Change in volume per atom and maximum gap near the Fermi level for a set of point defects in crystals that contain lead

For 7 point defects in crystals that contain lead, change in volume per atom and maximum gap near the Fermi level were computed at the r2SCAN+rVV10 level using VASP 6.6.1 and are summarized in the table.

| crystal | crystal structure | defect | change in volume (%) | max. gap near the Fermi level (eV) |
|---|---|---|---|---|
| ZrTi2Pb3O9 | Pmm2 | Sb-doped, cell of 30 atoms | -1.20 | 2.67 |
| PbO | P4/nmm | Ge-doped, cell of 32 atoms | -2.14 | 1.25 |
| ZnPbS2 | R3m | Br-doped, cell of 28 atoms | 2.01 | 1.22 |
| HgPbS2 | R3m | 7.14% As | 0.30 | 0.82 |
| PbSb2Te4 | R-3m | P-doped, cell of 28 atoms | -2.94 | 0.52 |
| SnPbTe2 | Amm2 | Al-doped, cell of 24 atoms | -0.76 | 0.39 |
| PbSe | rock salt | As-doped, cell of 32 atoms | -1.23 | 0.32 |

No clear relation between maximum gap near the Fermi level and change in volume per atom is apparent in this set. Among the listed crystals, maximum gap near the Fermi level is largest for Sb-doped ZrTi2Pb3O9 (2.67 eV) and smallest for As-doped PbSe (0.32 eV).